Crystals that contain rubidium: elastic constant C12 and effective hole mass

The table below lists the elastic constant C12 and effective hole mass of 10 crystals that contain rubidium, as calculated with PBEsol in VASP.

```
crystal	structure	C12 (GPa)	hole mass (mₑ)
RbLuTe2	R-3m	15.53	0.284
RbKH2	P4/mmm	-3.26	0.439
RbMgSb	P4/nmm	7.73	0.478
RbSr2AsI2	P-6m2	18.21	0.765
Cs3Rb2I3Br2	I4/mmm	12.57	1.082
CsRbI2	P-3m1	8.50	1.143
Cs2RbI3	I4/mmm	11.80	1.151
RbICl2	R-3m	10.64	1.246
RbCl	rock salt	5.39	1.636
Rb2MoO4	spinel	20.09	2.962
```

The elastic constant C12 and the effective hole mass show no discernible correlation here. The elastic constant C12 is highest for Rb2MoO4, at 20.09 GPa, and lowest for RbKH2, at -3.26 GPa.